## Crystals of space group P-43m: calculated band gaps

The band gaps given below for 6 crystals of space group P-43m were obtained from r2SCANh calculations performed with VASP. Structural relaxation had been carried out with PBE before the present calculations. The mean atomic mass listed in the table is not a calculated quantity but follows directly from the chemical formula.

```
crystal,mean atomic mass (u),band gap (eV)
Si7Ge,33.7,1.04
AlIn3As4,83.9,0.97
Si7Sn,39.4,0.81
Ga4PN3,44.0,0.62
Y4Sb2Se3,92.9,0.59
In4As3P,89.4,0.53
```

Si7Ge shows the largest band gap of all entries, 1.04 eV. At the other end of the range lies In4As3P, with 0.53 eV. There is a general tendency for the band gap to decrease as the mean atomic mass increases. A comparison of AlIn3As4 and Si7Sn runs against this tendency. AlIn3As4 has the higher mean atomic mass of the two (83.9 u against 39.4 u), while its band gap (0.97 eV) is larger than that of Si7Sn (0.81 eV).